Crystals of space group P6_3/mmc that contain boron, with calculated density and volume per atom

The density and volume per atom listed here for 11 crystals of space group P6_3/mmc that contain boron are calculated values. We obtained them with r2SCAN in VASP 6.6.1. No calculation went into the mean atomic mass. It is derived from the formula of each crystal.

```
crystal  density (g/cm³)  volume per atom (Å³)  mean atomic mass (u)
LiBC                 2.2                   7.6                   9.9
NaBC                 2.7                   9.5                  15.3
RuB2                 7.6                   8.9                  40.9
VB2                  4.8                   8.3                  24.2
Ti2GaB               5.0                  14.7                  44.1
Cr2AlB               5.2                  11.2                  35.4
Nb2BAs               7.6                  14.9                  67.9
TaB2                11.5                   9.8                  67.5
Rh5B4                9.5                  10.8                  62.0
Ru2B3                8.3                   9.4                  46.9
ScBC                 4.2                   9.0                  22.6
```

Across the table, a higher mean atomic mass tends to go with a larger volume per atom. RuB2 and NaBC go against this tendency. RuB2 has the higher mean atomic mass of the two (40.9 u against 15.3 u), yet its volume per atom (8.9 Å³) is smaller than that of NaBC (9.5 Å³). Compare TaB2 with Ti2GaB as well: TaB2 has the higher mean atomic mass of the two, 67.5 u against 44.1 u, and still its volume per atom, 9.8 Å³, is smaller than the 14.7 Å³ found for Ti2GaB. With mean atomic masses of 67.9 u and 67.5 u, Nb2BAs and TaB2 are nearly alike in this respect. Their volumes per atom, however, are 14.9 Å³ and 9.8 Å³. The volume per atom ranges from 7.6 Å³ for LiBC to 14.9 Å³ for Nb2BAs. The 3 crystals that contain carbon have a mean volume per atom of 8.7 Å³. The others have a mean of 11.0 Å³.